# Calculated ionisation energy, surface energy, electron affinity and band gap of films that contain titanium

Listed below are 8 films that contain titanium together with their ionisation energy, surface energy, electron affinity and band gap. These values were obtained from calculations with r2SCAN performed in GPAW.

\begin{tabular}{lrrrrrr}
\hline
crystal & crystal structure & film & ionisation energy (eV) & surface energy (J/m²) & electron affinity (eV) & band gap (eV) \\
\hline
TiGeO4(100) & I-4m2 & 3.7 Å & 8.48 & 0.8 & 4.473 & 4.009 \\
CdTiO3(10-11) & R-3 & 17.4 Å & 6.41 & 1.2 & 3.231 & 3.175 \\
ZrTiO4(001) & P2\_1 & 5.1 Å & 4.57 & 2.4 & 1.572 & 3.000 \\
TiO2(001) & rutile & 7.4 Å & 5.94 & 1.9 & 3.994 & 1.949 \\
TiSiO4(010) & Cmmm & 6.3 Å & 8.04 & 0.9 & 6.158 & 1.883 \\
TiSiC2(11-20) & P3m1 & 8.1 Å & 4.41 & 2.0 & 3.190 & 1.214 \\
TiRuTe(110) & half-Heusler & 10.7 Å & 4.08 & 1.4 & 3.686 & 0.394 \\
TiCoBi(110) & half-Heusler & 6.3 Å & 4.24 & 1.6 & 4.075 & 0.168 \\
\hline
\end{tabular}

Crystals with a higher ionisation energy generally also had a larger band gap. A comparison of TiSiO4(010) and ZrTiO4(001) gave a contrary result: TiSiO4(010) had a higher ionisation energy (8.04 eV, against 4.57 eV for ZrTiO4(001)), but its band gap was smaller (1.883 eV, against 3.000 eV).

The largest band gap in the table was found for TiGeO4(100) (4.009 eV), the smallest for TiCoBi(110) (0.168 eV). Among the crystals in the table, 5 contain oxygen. Their mean band gap was 2.803 eV, while that of the others was 0.592 eV.